Table of mean nearest-neighbour distance and surface energy for films with (110) faces that contain phosphorus

We calculated the mean nearest-neighbour distance and surface energy of 9 films with (110) faces that contain phosphorus with PET-MAD-S 1.6, using UPET. The results are listed below.

<table>
<tr><th>crystal</th><th>crystal structure</th><th>film</th><th>mean nearest-neighbour distance (Å)</th><th>surface energy (J/m²)</th></tr>
<tr><td>GaPO4(110)</td><td>C222_1</td><td>5.0 Å</td><td>1.59</td><td>0.6</td></tr>
<tr><td>BP(110)</td><td>zinc blende</td><td>16.0 Å</td><td>1.94</td><td>2.1</td></tr>
<tr><td>Na2PS3(110)</td><td>C2/m</td><td>11.1 Å</td><td>2.29</td><td>0.2</td></tr>
<tr><td>GaP(110)</td><td>zinc blende</td><td>15.6 Å</td><td>2.34</td><td>0.9</td></tr>
<tr><td>AlP(110)</td><td>zinc blende</td><td>15.6 Å</td><td>2.35</td><td>1.0</td></tr>
<tr><td>AlInP2(110)</td><td>I-42d</td><td>8.0 Å</td><td>2.39</td><td>0.8</td></tr>
<tr><td>NbP(110)</td><td>I4_1md</td><td>5.9 Å</td><td>2.46</td><td>2.2</td></tr>
<tr><td>InP(110)</td><td>zinc blende</td><td>4.2 Å</td><td>2.49</td><td>0.6</td></tr>
<tr><td>SnP(110)</td><td>I4mm</td><td>13.5 Å</td><td>2.59</td><td>0.5</td></tr>
</table>

In this table the surface energy and the mean nearest-neighbour distance show no clear relation. The surface energy is highest for NbP(110), at 2.2 J/m², and lowest for Na2PS3(110), at 0.2 J/m².